Using MACE at the MACE-MPA-0 level, the elastic constant C11, elastic constant C44 and Poisson's ratio were obtained for 10 crystals that contain ruthenium. They are listed below.

| crystal | structure | C11 (GPa) | C44 (GPa) | Poisson's ratio |
|---|---|---|---|---|
| Sr3Ru2Br2O5 | I4/mmm | 119.63 | 16 | 0.3322 |
| Co2NiRuSi4 | R-3m | 304.88 | 28 | 0.4290 |
| TiAgRhRu | F-43m | 194.96 | 36 | 0.4123 |
| Co2RuSi6 | P-3m1 | 229.76 | 47 | 0.4065 |
| NiRu2Si2Ge | P4/mmm | 367.58 | 49 | 0.3779 |
| TaNbRu3W | P4mm | 339.92 | 51 | 0.3429 |
| Hf2VRu | P4/mmm | 254.29 | 53 | 0.3059 |
| TiRu2Ge | P4/mmm | 399.02 | 98 | 0.3093 |
| Ni7Ru | Fm-3m | 298.52 | 132 | 0.3052 |
| NiRu5 | P-6m2 | 587.99 | 144 | 0.2607 |

Where the Poisson's ratio is higher, the elastic constant C44 is mostly lower. Compare Co2RuSi6 with Sr3Ru2Br2O5: the Poisson's ratio is 0.4065 and 0.3322 respectively, so Co2RuSi6 has the higher Poisson's ratio, yet its elastic constant C44 is higher (47 GPa against 16 GPa). Crystals that contain silicon (3 of them) have an average Poisson's ratio of 0.4045, and the others one of 0.3241.